This table gives calculated mean nearest-neighbour distance and surface energy for 6 films with (100) faces that contain platinum. The calculations used PET-MAD-S 1.6 and were run in UPET 0.3.1.

| crystal | crystal structure | film | mean nearest-neighbour distance (Å) | surface energy (J/m²) |
|---|---|---|---|---|
| ZrPtGe2(100) | Pmn2_1 | 8.2 Å | 2.58 | 1.354 |
| Cu2Pt(100) | C2/m | 7.9 Å | 2.52 | 2.040 |
| Al4CuPt(100) | I422 | 9.1 Å | 2.50 | 1.586 |
| PdPtGe2(100) | Pmn2_1 | 3.7 Å | 2.48 | 0.853 |
| Pt2SiGe(100) | Pmn2_1 | 7.3 Å | 2.41 | 1.423 |
| NiPtGe2(100) | Pmn2_1 | 7.2 Å | 2.38 | 1.366 |

There is no obvious link between the surface energy and the mean nearest-neighbour distance here. The range of surface energy runs from 0.853 J/m² for PdPtGe2(100) up to 2.040 J/m² for Cu2Pt(100).